Calculations with PET-OMAD-S in UPET were carried out for 13 crystals of space group Amm2 that contain germanium, and the resulting bulk modulus, shear modulus, mean nearest-neighbour distance and formation energy are tabulated below.

| crystal | bulk modulus (GPa) | shear modulus (GPa) | mean nearest-neighbour distance (Å) | formation energy (eV/atom) |
|---|---|---|---|---|
| Ca2AgGe | 38.56 | 18 | 2.905 | -0.453 |
| GeSnSbCl | 53.78 | 21 | 2.900 | -0.172 |
| ScZrGa2Ge2 | 94.35 | 48 | 2.777 | -0.640 |
| Y2Al2SiGe | 85.64 | 59 | 2.737 | -0.700 |
| ZrMoSi2Ge2 | 146.58 | 87 | 2.719 | -0.384 |
| NbWSi2Ge2 | 174.99 | 130 | 2.660 | -0.335 |
| W2SiGe3 | 193.34 | 146 | 2.647 | -0.118 |
| Zr2Ti2SiGe | 118.66 | 65 | 2.636 | -0.739 |
| WMoSi2Ge2 | 193.81 | 148 | 2.623 | -0.312 |
| WMoSi3Ge | 201.82 | 156 | 2.604 | -0.410 |
| Ti2VPd3Ge3 | 162.49 | 63 | 2.523 | -0.617 |
| Pd5PtGe3 | 171.33 | 37 | 2.506 | -0.567 |
| Pd2Pt4Ge3 | 190.90 | 39 | 2.501 | -0.443 |

Crystals with a larger mean nearest-neighbour distance are generally found to have a lower bulk modulus, although the trend is not followed in every case. Exceptions do occur. For W2SiGe3, a mean nearest-neighbour distance of 2.647 Å is found together with a bulk modulus of 193.34 GPa, and for Ti2VPd3Ge3, a mean nearest-neighbour distance of 2.523 Å together with a bulk modulus of 162.49 GPa. Thus W2SiGe3 has the larger mean nearest-neighbour distance, but its bulk modulus is higher. The same is observed for WMoSi2Ge2 relative to Pd5PtGe3: with 2.623 Å against 2.506 Å, the mean nearest-neighbour distance of WMoSi2Ge2 is larger, and yet its bulk modulus is higher, at 193.81 GPa compared with 171.33 GPa. The mean nearest-neighbour distance ranges from 2.501 Å for Pd2Pt4Ge3 to 2.905 Å for Ca2AgGe. A similar mean nearest-neighbour distance does not guarantee a similar bulk modulus. For Zr2Ti2SiGe and WMoSi2Ge2, the mean nearest-neighbour distance is 2.636 Å and 2.623 Å, but the bulk modulus is 118.66 GPa and 193.81 GPa.